Crystals of space group P3m1: density of states near the Fermi level, Young's modulus and Debye temperature

A table of 13 crystals of space group P3m1 is given below, with the density of states near the Fermi level, Young's modulus and Debye temperature of each. These quantities were computed with r2SCAN, and VASP was used for the calculations.

\begin{tabular}{lrrr}
\hline
crystal & DOS within 0.2 eV of the Fermi level (states/eV per atom) & Young's modulus (GPa) & elastic Debye temperature (K) \\
\hline
TiNb2SiC4 & 0.455 & 165.3 & 499.54 \\
Al2InBiAs2 & 0.108 & 66.1 & 240.99 \\
Si2C & 0.160 & 230.9 & 792.99 \\
GeC & 0.182 & 377.3 & 751.14 \\
Si5C & 0.061 & 179.6 & 694.83 \\
Al2GaBiAs2 & 0.032 & 89.6 & 293.72 \\
AlIn3Sb3N & 0.142 & 41.9 & 183.77 \\
HfWSi & 0.434 & 94.7 & 215.20 \\
Ga2SbAs & 0.018 & 93.1 & 294.50 \\
AlGaBi2 & 0.024 & 62.8 & 201.56 \\
Ga2InSbP2 & 0.087 & 95.5 & 316.72 \\
Si2Pb & 0.054 & 93.1 & 288.89 \\
SiC & 0.161 & 430.4 & 1143.36 \\
\hline
\end{tabular}

The highest Debye temperature in the table is found for SiC (1143.36 K), and the lowest Debye temperature for AlIn3Sb3N (183.77 K). In general, the Young's modulus tends to be higher where the Debye temperature is higher. This is a tendency, not a strict rule. The trend does not hold everywhere. Compared with HfWSi, Al2GaBiAs2 has a higher Debye temperature (293.72 K against 215.20 K), but its Young's modulus is lower (89.6 GPa against 94.7 GPa).